Computed Fermi velocity and density of states near the Fermi level for a set of crystals that contain tantalum

For 12 crystals that contain tantalum, the Fermi velocity and density of states near the Fermi level given below were obtained from r2SCAN calculations performed with GPAW 26.7.0. Structural relaxation had been carried out beforehand using PBEsol. Unlike the other columns, the mean atomic mass is determined by the formula alone and is not a result of the calculations.

| crystal | structure | mean Fermi velocity (×10⁵ m/s) | DOS within 0.2 eV of the Fermi level (states/eV per atom) | mean atomic mass (u) |
|---|---|---|---|---|
| TaVC2 | P4/mmm | 5.490 | 0.48 | 64.0 |
| TaB2 | P6/mmm | 9.251 | 0.31 | 67.5 |
| TaNiSi | half-Heusler | 4.038 | 0.68 | 89.2 |
| TaInS2 | P-6m2 | 5.308 | 0.31 | 90.0 |
| HfTaCN | R3m | 8.064 | 0.28 | 96.4 |
| TaC | WC type | 3.857 | 0.78 | 96.5 |
| ZrTaGe2 | Pmm2 | 6.391 | 0.41 | 104.4 |
| TiTaMo2 | Cmm2 | 3.809 | 1.03 | 105.2 |
| TaNbMo2 | Heusler | 8.265 | 0.56 | 116.4 |
| TaNbMo2 | Cmm2 | 6.205 | 0.63 | 116.4 |
| TaVIr2 | P4/mmm | 4.389 | 0.84 | 154.1 |
| TaW | Cmmm | 6.612 | 0.71 | 182.4 |

- The data indicate an inverse tendency: where the density of states near the Fermi level is higher, the Fermi velocity is mostly lower.
- Not all crystals follow this pattern. The density of states near the Fermi level is higher for TaW (0.71 states/eV per atom) than for TaInS2 (0.31 states/eV per atom), whereas the Fermi velocity of TaW (6.612 ×10⁵ m/s) is higher than that of TaInS2 (5.308 ×10⁵ m/s).
- Among the crystals considered, TiTaMo2 has the highest density of states near the Fermi level (1.03 states/eV per atom) and HfTaCN the lowest (0.28 states/eV per atom).